# Crystals that contain boron compared by minimum direct gap and density

For 14 crystals that contain boron, we calculated the minimum direct gap and density with LDA, using CP2K 2026.2, and collect the results here. Unlike the other columns, the mean atomic mass follows directly from the formula.

| crystal | structure | minimum direct gap (eV) | mean atomic mass (u) | density (g/cm³) |
|---|---|---|---|---|
| Al2GaB3As6 | P3m1 | 0.2 | 50 | 4.77 |
| GaB5P3N3 | Amm2 | 0.4 | 22 | 2.85 |
| GaBP2 | P-6m2 | 0.6 | 36 | 3.05 |
| B6PN5 | P-62m | 0.9 | 14 | 2.34 |
| GaInBN3 | Imm2 | 1.2 | 40 | 6.38 |
| B4AsP3 | Amm2 | 1.3 | 26 | 3.72 |
| Al2BP3 | P3m1 | 1.4 | 26 | 2.56 |
| CuBS2 | I-42d | 1.7 | 35 | 4.26 |
| Y2GaBN4 | Pm | 1.8 | 39 | 5.72 |
| InB7N8 | Cmm2 | 2.6 | 19 | 3.29 |
| AlB2N3 | C2/m | 3.2 | 15 | 2.50 |
| InB5N6 | P-62m | 3.2 | 21 | 3.58 |
| Al2GaBN4 | Pm | 4.0 | 24 | 4.27 |
| Al3BN4 | P3m1 | 4.8 | 18 | 3.37 |

- In this set, the density is highest for GaInBN3 (6.38 g/cm³) and lowest for B6PN5 (2.34 g/cm³).
- As the mean atomic mass rises, the density mostly rises too, though not in every case.
- Compare GaBP2 and Al2GaBN4: GaBP2 has the higher mean atomic mass, 36 u against 24 u, yet its density of 3.05 g/cm³ is lower than the 4.27 g/cm³ found for Al2GaBN4.
- Although the atoms of GaBP2 are heavier than those of Al2GaBN4, GaBP2 is less dense, because each atom occupies more volume: 19.394 Å³ against 9.255 Å³.